Below you'll find density and elastic constant C44 for 6 crystals of space group P6_3/mmc that contain phosphorus. These are calculated values. I used VASP with PBE.

```
crystal  density (g/cm³)  C44 (GPa)
SrGa2P2            4.191       43.7
MgGa2P2            3.806       33.1
CaGa2P2            3.741       43.6
Na3P               1.761       10.7
K3P                1.702        5.1
Li3P               1.474       25.1
```

SrGa2P2 has the highest elastic constant C44, at 43.7 GPa. K3P has the lowest, at 5.1 GPa. If you sort by elastic constant C44, the density mostly rises along with it. A higher elastic constant C44 tends to mean a higher density. It doesn't hold for every pair. CaGa2P2 has an elastic constant C44 of 43.6 GPa and MgGa2P2 one of 33.1 GPa. Still, the density of CaGa2P2 (3.741 g/cm³) is lower than that of MgGa2P2 (3.806 g/cm³).